Calculated work function, density of states near the Fermi level and surface energy of films with (100) faces that contain nitrogen

The table lists the work function, density of states near the Fermi level and surface energy of 10 films with (100) faces that contain nitrogen, which we calculate with r2SCAN in VASP.

```json
[
  {"crystal": "HfTiN2(100)", "crystal structure": "C2/m", "film": "4.6 Å", "work function (eV)": 3.988, "DOS within 0.2 eV of the Fermi level (states/eV per atom)": 0.6, "surface energy (J/m²)": 3.0},
  {"crystal": "Ta3WN4(100)", "crystal structure": "Imm2", "film": "5.8 Å", "work function (eV)": 4.565, "DOS within 0.2 eV of the Fermi level (states/eV per atom)": 0.5, "surface energy (J/m²)": 2.9},
  {"crystal": "V8N(100)", "crystal structure": "P4_2/mnm", "film": "8.6 Å", "work function (eV)": 4.763, "DOS within 0.2 eV of the Fermi level (states/eV per atom)": 1.0, "surface energy (J/m²)": 2.9},
  {"crystal": "VWN2(100)", "crystal structure": "Imm2", "film": "8.4 Å", "work function (eV)": 4.583, "DOS within 0.2 eV of the Fermi level (states/eV per atom)": 0.4, "surface energy (J/m²)": 2.8},
  {"crystal": "ZrTiN(100)", "crystal structure": "Pmn2_1", "film": "7.9 Å", "work function (eV)": 3.035, "DOS within 0.2 eV of the Fermi level (states/eV per atom)": 0.8, "surface energy (J/m²)": 2.4},
  {"crystal": "ZrHfN(100)", "crystal structure": "Cmmm", "film": "7.5 Å", "work function (eV)": 3.595, "DOS within 0.2 eV of the Fermi level (states/eV per atom)": 0.6, "surface energy (J/m²)": 2.3},
  {"crystal": "Ti3MoN2(100)", "crystal structure": "Imm2", "film": "8.3 Å", "work function (eV)": 3.585, "DOS within 0.2 eV of the Fermi level (states/eV per atom)": 0.7, "surface energy (J/m²)": 2.0},
  {"crystal": "ZrTi2N3(100)", "crystal structure": "C2/m", "film": "13.0 Å", "work function (eV)": 2.314, "DOS within 0.2 eV of the Fermi level (states/eV per atom)": 0.4, "surface energy (J/m²)": 1.2},
  {"crystal": "La2BiN(100)", "crystal structure": "P4/nmm", "film": "7.2 Å", "work function (eV)": 2.869, "DOS within 0.2 eV of the Fermi level (states/eV per atom)": 0.3, "surface energy (J/m²)": 1.0},
  {"crystal": "CaN2(100)", "crystal structure": "I4/mmm", "film": "5.3 Å", "work function (eV)": 2.515, "DOS within 0.2 eV of the Fermi level (states/eV per atom)": 0.6, "surface energy (J/m²)": 0.7}
]
```

The work function is largest for V8N(100), at 4.763 eV, and smallest for ZrTi2N3(100), at 2.314 eV. In most cases, a higher surface energy goes with a larger work function. HfTiN2(100) and VWN2(100) go against this tendency: HfTiN2(100) has the higher surface energy (3.0 J/m² against 2.8 J/m²), yet its work function is smaller, 3.988 eV against 4.583 eV. The 3 crystals that contain zirconium have a mean work function of 2.981 eV, the others one of 3.838 eV.